**Elastic constant C44, Debye temperature and shear modulus of crystals that contain nitrogen from calculation**

The table below gives the elastic constant C44, Debye temperature and shear modulus for 7 crystals that contain nitrogen. All values were obtained from SevenNet-0 calculations carried out in SevenNet 0.13.0.

```
crystal   structure  C44 (GPa)  elastic Debye temperature (K)  shear modulus (GPa)
Zr3HfN4       Pm-3m       75.7                          495.0               100.80
Y4AlN5       I4/mmm       94.8                          574.4                94.60
Ti6C5N        P-3m1      174.0                          850.8               152.68
Ba2IN          R-3m       16.3                          172.1                14.41
TiNbMoN3       P3m1       89.5                          397.8                49.49
ZrTiCN       P4/mmm      101.3                          695.2               133.57
NbVCN          P3m1       70.8                          596.4               103.04
```

For the majority of entries, a crystal whose Debye temperature is higher than that of another also has a higher shear modulus. Comparing Y4AlN5 and Zr3HfN4 shows a deviation from this behaviour, since Y4AlN5 combines a higher Debye temperature (574.4 K against 495.0 K) with a shear modulus that is lower (94.60 GPa against 100.80 GPa). With a Debye temperature of 850.8 K, Ti6C5N stands at the upper end of the range, while Ba2IN, at 172.1 K, marks the lower end.

Whether all of these crystals can actually be made is not something these calculations can show, and some are known only on paper.